**Computed values of band gaps for crystals of space group P6_3/mmc**

Calculations with r2SCAN in GPAW were carried out for 8 crystals of space group P6_3/mmc, and the resulting band gaps are tabulated below. The calculations were performed on structures previously relaxed with PBE. Unlike the other columns, the mean atomic mass is obtained from the formula alone and was not calculated.

| crystal | mean atomic mass (u) | band gap (eV) |
|---|---|---|
| LiCuPb | 92.6 | 0.000 |
| NbFe2 | 68.2 | 0.000 |
| TiGe | 60.2 | 0.000 |
| Li3Bi | 57.4 | 0.790 |
| Li3Sb | 35.6 | 0.846 |
| BaReH9 | 30.2 | 4.227 |
| Li3As | 23.9 | 1.054 |
| Li3P | 12.9 | 1.111 |

For Li3P 1.111 eV, Li3As 1.054 eV, Li3Sb 0.846 eV, Li3Bi 0.790 eV, the band gap is seen to fall with each step down the group of the element that is varied. On the whole, a higher mean atomic mass is accompanied by a smaller band gap, though some exceptions occur. An exception to this is found in BaReH9 and Li3As. The mean atomic mass of BaReH9 is higher (30.2 u against 23.9 u), yet its band gap is larger, at 4.227 eV compared with 1.054 eV.